This table lists the band gaps of 9 crystals of space group I-4m2, as calculated with WC in SIESTA 5.4.2. Before these calculations, all structures were relaxed with r2SCAN. No calculation is involved in the mean atomic mass, which is taken from the formula.

```
crystal      band gap (eV)  mean atomic mass (u)
AlIn4Sb5              0.00                   110
Ga3In2SbAs4           0.00                    86
AlIn4As5              0.00                    86
In2BP3                0.32                    56
Ga2BP3                0.62                    41
Al2BP3                0.80                    26
LaNbSi2O8             2.28                    35
LaNbSiGeO8            2.34                    38
LaNbGe2O8             2.49                    42
```

In most cases, the crystals whose band gap is larger have a lower mean atomic mass. Not every pair follows this. For LaNbGe2O8, the band gap is larger than for Al2BP3 (2.49 eV against 0.80 eV), but the mean atomic mass is higher (42 u against 26 u).